Table of isotopically pure lattice thermal conductivity at 300 K, minimum direct gap and minimum optical phonon frequency for crystals that contain nitrogen

Calculations with PBEsol in Quantum ESPRESSO gave the isotopically pure lattice thermal conductivity at 300 K, minimum direct gap and minimum optical phonon frequency of 6 crystals that contain nitrogen, which are collected in the table below.

```
crystal           lattice thermal conductivity at 300 K, single isotopes (W/(m K))  minimum direct gap (eV)  min. optical phonon at Γ (cm⁻¹)
Sc2GaN3 (P-3m1)                                                               11.1                    1.949                            119.3
Li2ZrN2 (P-3m1)                                                               13.8                    2.366                            212.8
Mg3NF3 (Pm-3m)                                                                17.8                    3.692                            191.3
AlN (P4_2/mnm)                                                               221.1                    3.755                            141.3
Sr2HgN2 (I4/mmm)                                                               6.7                    0.839                             86.5
AlIn2N3 (I-4m2)                                                               70.5                    0.464                            103.4
```

On the whole, where the minimum direct gap was larger, the minimum optical phonon frequency was higher too. Compared with Li2ZrN2, AlN had a larger minimum direct gap, 3.755 eV against 2.366 eV, and yet a lower minimum optical phonon frequency, 141.3 cm⁻¹ against 212.8 cm⁻¹, contrary to the tendency. The largest minimum direct gap in the table was that of AlN (3.755 eV), and the smallest was that of AlIn2N3 (0.464 eV).